For 17 single layers, we collect here the mean nearest-neighbour distance and band gap as obtained from PBE calculations carried out in VASP 6.6.1.

```json
[
  {"crystal": "ReMo2Se3S3", "mean nearest-neighbour distance (Å)": 2.44, "band gap (eV)": 0.00},
  {"crystal": "AsPTeSe2", "mean nearest-neighbour distance (Å)": 2.51, "band gap (eV)": 0.00},
  {"crystal": "Ta2PdTe3S3", "mean nearest-neighbour distance (Å)": 2.53, "band gap (eV)": 0.00},
  {"crystal": "ReMo2SeS5", "mean nearest-neighbour distance (Å)": 2.41, "band gap (eV)": 0.00},
  {"crystal": "CdNi3O4", "mean nearest-neighbour distance (Å)": 1.92, "band gap (eV)": 0.00},
  {"crystal": "Hf2Sn2Te4Se3S", "mean nearest-neighbour distance (Å)": 2.72, "band gap (eV)": 0.00},
  {"crystal": "Ti3TeS5", "mean nearest-neighbour distance (Å)": 2.45, "band gap (eV)": 0.00},
  {"crystal": "VPbPCl", "mean nearest-neighbour distance (Å)": 2.48, "band gap (eV)": 0.00},
  {"crystal": "ReTe2", "mean nearest-neighbour distance (Å)": 2.70, "band gap (eV)": 0.00},
  {"crystal": "Hf6TeSe10S", "mean nearest-neighbour distance (Å)": 2.66, "band gap (eV)": 0.50},
  {"crystal": "HfTiSi2Te8", "mean nearest-neighbour distance (Å)": 2.69, "band gap (eV)": 0.55},
  {"crystal": "BeSiSeC", "mean nearest-neighbour distance (Å)": 1.95, "band gap (eV)": 0.77},
  {"crystal": "CrS2", "mean nearest-neighbour distance (Å)": 2.29, "band gap (eV)": 0.94},
  {"crystal": "SnPb3TeSe2S", "mean nearest-neighbour distance (Å)": 2.82, "band gap (eV)": 1.14},
  {"crystal": "Cr2I5Cl", "mean nearest-neighbour distance (Å)": 2.60, "band gap (eV)": 1.23},
  {"crystal": "TiHgCl2O2", "mean nearest-neighbour distance (Å)": 2.19, "band gap (eV)": 1.91},
  {"crystal": "MgHgCl4", "mean nearest-neighbour distance (Å)": 2.57, "band gap (eV)": 2.59}
]
```

Knowing the mean nearest-neighbour distance of a crystal in this set says little about its band gap. Of all entries, SnPb3TeSe2S shows the largest mean nearest-neighbour distance and CdNi3O4 the smallest. The crystals Cr2I5Cl and MgHgCl4 have nearly the same mean nearest-neighbour distance, 2.60 Å and 2.57 Å, yet their band gaps differ clearly, at 1.23 eV and 2.59 eV.